### The net spin moments per atom of crystals that contain iron

In this example, GPAW 26.7.0 and PW91 were used to calculate the net spin moments per atom for 8 crystals that contain iron, and the results are collected in the table below. Before these calculations, the crystal structures had been relaxed with PBE. Strictly speaking, the mean atomic mass is not a result of these calculations but a value that follows from the formula.

```json
[
  {"crystal": "Fe4BiP", "structure": "P4mm", "mean atomic mass (u)": 77.22, "net moment per atom (μB)": 0.0},
  {"crystal": "La2AlFeO6", "structure": "R-3", "mean atomic mass (u)": 45.66, "net moment per atom (μB)": 0.5},
  {"crystal": "NaFeAs", "structure": "P4/nmm", "mean atomic mass (u)": 51.25, "net moment per atom (μB)": 0.0},
  {"crystal": "HfFe2O4", "structure": "spinel", "mean atomic mass (u)": 50.60, "net moment per atom (μB)": 1.1},
  {"crystal": "FeMo3", "structure": "R-3m", "mean atomic mass (u)": 85.92, "net moment per atom (μB)": 0.0},
  {"crystal": "FeCo3Ni3Pt", "structure": "P4mm", "mean atomic mass (u)": 75.48, "net moment per atom (μB)": 1.3},
  {"crystal": "LaFeO3", "structure": "R-3c", "mean atomic mass (u)": 48.55, "net moment per atom (μB)": 0.0},
  {"crystal": "ScIn3Fe2S8", "structure": "R-3m", "mean atomic mass (u)": 54.11, "net moment per atom (μB)": 0.6}
]
```

Within this table, knowing the net spin moment per atom of a crystal does not help to predict its mean atomic mass in any clear way.